# Calculated lattice parameter a and formation energy of crystals with the wurtzite structure

We consider 12 crystals with the wurtzite structure. Their lattice parameter a and formation energy, given in the table, are results of PBE calculations carried out in ABINIT 10.8.3. It should be kept in mind that the mean atomic mass follows from the formula alone and is not a computed result.

| crystal | a (Å) | mean atomic mass (u) | formation energy (eV/atom) |
|---|---|---|---|
| BN | 2.555 | 12.4 | -1.1965 |
| MgO | 3.315 | 20.2 | -2.6009 |
| AlN | 3.130 | 20.5 | -1.4138 |
| GaN | 3.222 | 41.9 | -0.4716 |
| ZnS | 3.842 | 48.7 | -0.8174 |
| SiGe | 3.943 | 50.4 | 0.0396 |
| InN | 3.584 | 64.4 | 0.1047 |
| SnC | 3.593 | 65.4 | 0.7637 |
| CdS | 4.199 | 72.2 | -0.6561 |
| SiSn | 4.276 | 73.4 | 0.1653 |
| AlSb | 4.389 | 74.4 | -0.1667 |
| PtSi | 3.637 | 111.6 | -0.3922 |

The lattice parameter a is largest for AlSb, which reaches 4.389 Å, and smallest for BN, which has 2.555 Å. On the whole, crystals with a larger lattice parameter a also have a higher mean atomic mass. The tendency does not hold in every case. Compare CdS and PtSi: the former has the larger lattice parameter a (4.199 Å against 3.637 Å), but its mean atomic mass is lower (72.2 u against 111.6 u). If we separate the 4 crystals that contain nitrogen from the rest, we find a mean lattice parameter a of 3.123 Å for them and of 3.899 Å for the others. The series BN 2.555 Å, AlN 3.130 Å, GaN 3.222 Å, InN 3.584 Å differs only in one element, taken from successive rows of the same group. Along it, the lattice parameter a increases throughout.